The density and volume per atom of crystals that contain cobalt

The following table contains the density and volume per atom of 8 crystals that contain cobalt. None of the values are measured. They were obtained from calculations with PET-OMat-S in UPET. The mean atomic mass is derived from the composition given by the formula, not from any calculation.

| crystal | mean atomic mass (u) | density (g/cm³) | volume per atom (Å³) |
|---|---|---|---|
| ZrCoPt2Si4 (Pm) | 81.6 | 9.0 | 15.09 |
| Al8CoCuPt2 (Cmmm) | 60.7 | 6.0 | 16.74 |
| Sr2MnCoO5 (P4/mmm) | 41.0 | 5.2 | 13.05 |
| Co4Pd (Immm) | 68.4 | 9.6 | 11.86 |
| CoAsS (Pmn2_1) | 55.3 | 6.1 | 14.96 |
| AlGaCoPd (P4mm) | 65.5 | 8.2 | 13.34 |
| Co3PtRu2Si3 (Amm2) | 73.1 | 9.2 | 13.17 |
| Al2Co3Cu3 (R-3m) | 52.7 | 7.4 | 11.83 |

The density ranges from 5.2 g/cm³ for Sr2MnCoO5 to 9.6 g/cm³ for Co4Pd. As a rule, though not without exceptions, the crystals whose mean atomic mass is higher are also those whose density is higher. Not every pair follows this rule. With 81.6 u against 68.4 u, ZrCoPt2Si4 has a higher mean atomic mass than Co4Pd, but its density is lower: 9.0 g/cm³ compared with 9.6 g/cm³. ZrCoPt2Si4 has heavier atoms than Co4Pd, yet it is less dense. The reason is the volume per atom, which is 15.09 Å³ for ZrCoPt2Si4 against 11.86 Å³ for Co4Pd. Al8CoCuPt2 and Al2Co3Cu3 also do not follow the tendency. Of the two, Al8CoCuPt2 has the higher mean atomic mass, 60.7 u against 52.7 u. Its density, however, is lower, at 6.0 g/cm³ against 7.4 g/cm³ for Al2Co3Cu3. Although its atoms are heavier, Al8CoCuPt2 is the less dense of the two because they take up more room, with a volume per atom of 16.74 Å³ compared with 11.83 Å³ for Al2Co3Cu3.